This memo covers 12 films that contain germanium. For each, electron affinity, minimum direct gap and mean nearest-neighbour distance were calculated with LDA, using VASP.

| crystal | crystal structure | film | electron affinity (eV) | minimum direct gap (eV) | mean nearest-neighbour distance (Å) |
|---|---|---|---|---|---|
| Ti2Ni2SiGe(100) | Pmn2_1 | 3.6 Å | 4.595 | 0.15 | 2.3051 |
| Mg2Ge(110) | antifluorite | 9.0 Å | 3.744 | 0.24 | 2.6920 |
| GeSn2C(11-20) | R3m | 5.8 Å | 4.409 | 0.40 | 2.1722 |
| Mg4SiGe(101) | P4/mmm | 3.6 Å | 3.034 | 0.69 | 2.6733 |
| Si2GeN4(010) | P2_1/m | 4.4 Å | 5.456 | 0.75 | 1.6902 |
| Ge3Se2O4(101) | – | 7 Å, Se at the surface | 4.836 | 0.80 | 1.9665 |
| Ge2Sb2Se5(010) | Cm | 5.6 Å | 3.865 | 0.85 | 2.5385 |
| SiGeO4(001) | P-42_1m | 11.1 Å | 5.554 | 1.07 | 1.7848 |
| Ge3S2O4(101) | – | 7 Å, S at the surface | 5.314 | 1.14 | 1.9382 |
| HfGeO4(100) | Cmmm | 12.9 Å | 6.912 | 1.27 | 1.8913 |
| MgGeN2(100) | Pna2_1 | 13.7 Å | 3.643 | 1.52 | 1.8624 |
| GeO2(0001) | P3_221 | 7.5 Å | 5.606 | 2.92 | 1.7490 |

In most cases, a larger mean nearest-neighbour distance goes with a smaller electron affinity. Ti2Ni2SiGe(100) and MgGeN2(100) go against this. Ti2Ni2SiGe(100) has the larger mean nearest-neighbour distance (2.3051 Å against 1.8624 Å), yet its electron affinity is larger: 4.595 eV against 3.643 eV. Compare HfGeO4(100) and MgGeN2(100). Mean nearest-neighbour distance: 1.8913 Å and 1.8624 Å, almost equal. Electron affinity: 6.912 eV and 3.643 eV, clearly apart.